## Results for crystals that contain osmium: longitudinal speed of sound, transverse speed of sound and bulk modulus

We calculated the longitudinal speed of sound, transverse speed of sound and bulk modulus of 19 crystals that contain osmium with PET-OMat-S, using UPET 0.3.1. The results are collected in the table.

```
crystal             longitudinal speed of sound (km/s)  transverse speed of sound (km/s)  bulk modulus (GPa)
In12FeOs3 (Amm2)                                 4.094                             2.321                  87
Lu3ScOs8 (P3m1)                                  4.240                             1.888                 220
LuSc3Os8 (P3m1)                                  4.572                             2.034                 229
NiPt2Os (P4/mmm)                                 4.646                             2.393                 261
FeOs2Sn (Heusler)                                4.648                             2.263                 222
ZrMnOsW (I-4m2)                                  4.662                             2.180                 213
Mn6PtOsN2 (P4/mmm)                               4.685                             2.703                 131
ZrMnCrOs (I-4m2)                                 4.745                             2.219                 173
Ta2OsW (Heusler)                                 4.855                             2.617                 266
Ta2OsMo (Heusler)                                5.082                             2.752                 257
Co5Os (R32)                                      5.136                             3.113                 162
TiOs (CsCl type)                                 5.611                             3.156                 243
Ru3OsAs8 (C2/m)                                  5.759                             3.400                 156
Al4FeOs (Pmc2_1)                                 5.862                             3.223                 147
Al2RhOs (Heusler)                                5.950                             3.385                 213
Al8FeRuOs2 (Pm)                                  5.998                             3.307                 160
OsP2 (Pnnm)                                      6.349                             3.707                 205
Mg4OsN4 (P-43m)                                  6.580                             3.637                 128
CrOsW2O12 (Imm2)                                 6.798                             4.048                 145
```

There was a general trend in the table for the longitudinal speed of sound to be higher when the transverse speed of sound was higher. In12FeOs3 and ZrMnOsW went against the tendency. The transverse speed of sound was higher for In12FeOs3 (2.321 km/s) than for ZrMnOsW (2.180 km/s), while the longitudinal speed of sound of In12FeOs3 (4.094 km/s) was lower than that of ZrMnOsW (4.662 km/s). CrOsW2O12 came out with the highest longitudinal speed of sound, 6.798 km/s, while In12FeOs3 had the lowest longitudinal speed of sound, 4.094 km/s. The 3 crystals that contain aluminium had a mean longitudinal speed of sound of 5.937 km/s, the others one of 5.154 km/s.